# A table of volume per atom and Poisson's ratio for crystals of three elements

The values in the following table, the volume per atom and Poisson's ratio of 7 crystals of three elements, were obtained from PBEsol calculations in ABINIT.

```
crystal	volume per atom (Å³)	Poisson's ratio
Al2CdSe4 (I-4)	25.27	0.267
ZnAl2Se4 (I-4)	23.57	0.245
Al3AsP2 (P3m1)	21.27	0.274
Zn2BeS3 (R3m)	17.51	0.292
YScN2 (P3m1)	15.13	0.339
HfPbO3 (cubic perovskite)	13.86	0.284
HfTa2C3 (I4/mmm)	11.32	0.212
```

Knowing the volume per atom of one of these crystals tells us little about its Poisson's ratio. Among these crystals, HfTa2C3 has the smallest volume per atom, 11.32 Å³, and Al2CdSe4 the largest, 25.27 Å³. A mean volume per atom of 23.37 Å³ belongs to the 3 crystals that contain aluminium, and one of 14.46 Å³ to all the others.